Band gap, ionisation energy and electron affinity for a set of films that contain silicon

Here we compare 10 films that contain silicon. For each one the table gives the band gap, ionisation energy and electron affinity. The values come from PBE calculations in CP2K 2026.2.

```json
[
  {"crystal": "K2Si2Pb2O7(10-10)", "crystal structure": "P-3", "film": "14.9 Å", "band gap (eV)": 3.11, "ionisation energy (eV)": 4.7, "electron affinity (eV)": 1.55},
  {"crystal": "HfSiC2(11-20)", "crystal structure": "R3m", "film": "9.9 Å", "band gap (eV)": 0.78, "ionisation energy (eV)": 3.6, "electron affinity (eV)": 2.81},
  {"crystal": "HfSiO4(100)", "crystal structure": "I-4m2", "film": "7.5 Å", "band gap (eV)": 3.22, "ionisation energy (eV)": 6.1, "electron affinity (eV)": 2.88},
  {"crystal": "MgSiN2(11-20)", "crystal structure": "P3m1", "film": "9.3 Å", "band gap (eV)": 1.67, "ionisation energy (eV)": 4.8, "electron affinity (eV)": 3.15},
  {"crystal": "SiGe(10-10)", "crystal structure": "wurtzite", "film": "10.1 Å, H-capped", "band gap (eV)": 0.88, "ionisation energy (eV)": 4.2, "electron affinity (eV)": 3.27},
  {"crystal": "Si3Sn(11-20)", "crystal structure": "P3m1", "film": "10.1 Å, H-capped", "band gap (eV)": 1.18, "ionisation energy (eV)": 4.6, "electron affinity (eV)": 3.43},
  {"crystal": "Si4Ge(100)", "crystal structure": "C2/m", "film": "11.3 Å, H-capped", "band gap (eV)": 1.19, "ionisation energy (eV)": 4.7, "electron affinity (eV)": 3.54},
  {"crystal": "Mg2Si(110)", "crystal structure": "–", "film": "11 Å, Mg at the surface", "band gap (eV)": 0.26, "ionisation energy (eV)": 4.1, "electron affinity (eV)": 3.85},
  {"crystal": "SiO2(100)", "crystal structure": "rutile", "film": "4.2 Å", "band gap (eV)": 4.82, "ionisation energy (eV)": 9.2, "electron affinity (eV)": 4.35},
  {"crystal": "SiGeO4(010)", "crystal structure": "Cc", "film": "8.9 Å", "band gap (eV)": 3.94, "ionisation energy (eV)": 8.4, "electron affinity (eV)": 4.44}
]
```

The band gap ranges from 0.26 eV for Mg2Si(110) to 4.82 eV for SiO2(100). As a rule, a higher ionisation energy comes with a larger band gap. The rule is a tendency, not a law. An exception is MgSiN2(11-20) against K2Si2Pb2O7(10-10). Its ionisation energy is higher (4.8 eV against 4.7 eV), yet its band gap is smaller (1.67 eV against 3.11 eV).